**Table of densities for crystals of the WC type**

This entry gives the calculated densities for 13 crystals of the WC type, obtained with PBE in VASP 6.6.1. The formula of each crystal fixes its mean atomic mass, so this column is not a calculated result.

| crystal | density (g/cm³) | mean atomic mass (u) |
|---|---|---|
| OsCl | 12.4 | 113 |
| HfB | 10.4 | 95 |
| ZnRe | 14.3 | 126 |
| MgPt | 11.1 | 110 |
| TiTl | 9.9 | 126 |
| BeAl | 2.3 | 18 |
| ZrC | 6.3 | 52 |
| SrBe | 2.6 | 48 |
| NaLa | 3.7 | 81 |
| GaTl | 8.8 | 137 |
| HgH | 11.4 | 101 |
| HfI | 10.4 | 153 |
| RbTi | 3.7 | 67 |

Of all entries, ZnRe has the highest density (14.3 g/cm³) and BeAl the lowest density (2.3 g/cm³). As a rule, the mean atomic mass is higher where the density is higher, with some exceptions. Against the trend, the mean atomic mass of HgH is lower than that of GaTl, 101 u against 137 u, although its density is higher, 11.4 g/cm³ against 8.8 g/cm³. The lower density of GaTl compared with HgH comes from the volume per atom, 25.97 Å³ against 14.74 Å³. This outweighs the heavier atoms of GaTl. Another exception appears with HfI and OsCl. Although OsCl has the higher density, 12.4 g/cm³ compared with 10.4 g/cm³ for HfI, its mean atomic mass of 113 u is lower than that of HfI, which is 153 u. More room per atom makes HfI less dense than OsCl: the volume per atom is 24.32 Å³ for HfI and 15.16 Å³ for OsCl, which more than offsets the heavier atoms of HfI.